# Computed band gaps for crystals of space group P2_1/m

For this sheet I ran PBE0@PBE calculations in GPAW on 7 crystals of space group P2_1/m. The table gives the resulting band gaps. All structures were first relaxed with PBEsol, and I used them as they were. The column of mean atomic mass needs no calculation, since the formula determines it.

| crystal | band gap (eV) | mean atomic mass (u) |
|---|---|---|
| SrSO3 | 6.663 | 33.5 |
| BaSeO3 | 5.955 | 52.9 |
| HfSnO4 | 5.109 | 60.2 |
| HfSi2N4 | 4.297 | 41.5 |
| MgSnO2 | 3.282 | 43.8 |
| AlBiS3 | 2.761 | 66.4 |
| Bi4SeS5 | 2.278 | 107.5 |

The band gap ranges from 2.278 eV for Bi4SeS5 up to 6.663 eV for SrSO3. Crystals with a higher mean atomic mass mostly have a smaller band gap. Not every pair follows this. For BaSeO3 the mean atomic mass is 52.9 u and for HfSi2N4 it is 41.5 u, so BaSeO3 has the higher mean atomic mass, yet the band gap of BaSeO3, 5.955 eV, is larger than that of HfSi2N4, 4.297 eV. Split into two groups, the table gives a mean band gap of 5.252 eV for the 4 crystals that contain oxygen and 3.112 eV for all others.